Elastic constant C44 and elastic constant C11 in a set of crystals of space group Fd-3m

For 16 crystals of space group Fd-3m, the elastic constant C44 and elastic constant C11 were obtained from PET-OMat-S calculations carried out with UPET 0.3.1, and the results are collected in the following table.

| crystal | C44 (GPa) | C11 (GPa) |
|---|---|---|
| RbOs2S6 | 30.4 | 94.62 |
| RbRe2O6 | 89.1 | 202.48 |
| KTlO2 | 18.7 | 44.92 |
| Hf3N4 | 105.7 | 277.97 |
| MnS2 | 30.7 | 77.68 |
| Zr3N4 | 99.5 | 269.97 |
| Zn3O4 | 46.1 | 160.36 |
| La2V2O7 | 64.6 | 260.85 |
| CsAlO2 | 73.8 | 116.63 |
| MnTe2 | 6.0 | 31.47 |
| RbRu2O6 | 80.5 | 203.12 |
| Mg2Re2O7 | 69.7 | 245.28 |
| CsOs2S6 | 33.7 | 102.44 |
| KOs2S6 | 28.0 | 87.76 |
| Ti2C | 115.6 | 173.56 |
| Pd | 68.7 | 210.66 |

A higher elastic constant C11 is usually accompanied by a higher elastic constant C44 in this table. Not every crystal fits. La2V2O7 has a higher elastic constant C11 than Ti2C (260.85 GPa against 173.56 GPa), but a lower elastic constant C44 (64.6 GPa against 115.6 GPa). At the upper end of the range of elastic constants C11 stands Hf3N4 with 277.97 GPa, and at the lower end MnTe2 with 31.47 GPa. Replacing one element by its heavier congeners gives KOs2S6 87.76 GPa, RbOs2S6 94.62 GPa, CsOs2S6 102.44 GPa, and the elastic constant C11 increases each time. A mean elastic constant C11 of 90.62 GPa is found for the 4 entries that contain sulfur, against 183.11 GPa for the rest of the table.